# Lattice parameter b, density and formation energy of crystals of space group Fdd2

The table holds calculated lattice parameter b, density and formation energy for 9 crystals of space group Fdd2. The method was r2SCAN, and the program was the unnamed code.

\begin{tabular}{lrrr}
\hline
crystal & b (Å) & density (g/cm³) & formation energy (eV/atom) \\
\hline
WSiGe & 9.0464 & 11.1 & 0.0869 \\
WMo3N4 & 11.3537 & 10.9 & -0.4402 \\
MoSiGe & 8.7672 & 7.7 & -0.1552 \\
PdPtSi4 & 12.0020 & 7.2 & -0.2995 \\
Ag2O3 & 12.9012 & 7.0 & -0.0451 \\
TiSiGe & 8.6409 & 5.5 & -0.4388 \\
NaBiS2 & 11.6597 & 5.1 & -0.8807 \\
RbPH2O4 & 10.8897 & 2.8 & -1.9610 \\
NaLiH4N2 & 8.4117 & 1.4 & -0.4742 \\
\hline
\end{tabular}

As a rule, the formation energy is higher in the crystals whose density is higher. The rule is not strict. Compare WMo3N4 and Ag2O3. The density is higher for WMo3N4, 10.9 g/cm³ against 7.0 g/cm³. Still, the formation energy of WMo3N4 is lower, -0.4402 eV/atom against -0.0451 eV/atom. The mean formation energy is -0.2016 eV/atom for the 4 crystals that contain silicon. For the others it is -0.7602 eV/atom. The formation energy ranges from -1.9610 eV/atom for RbPH2O4 to 0.0869 eV/atom for WSiGe.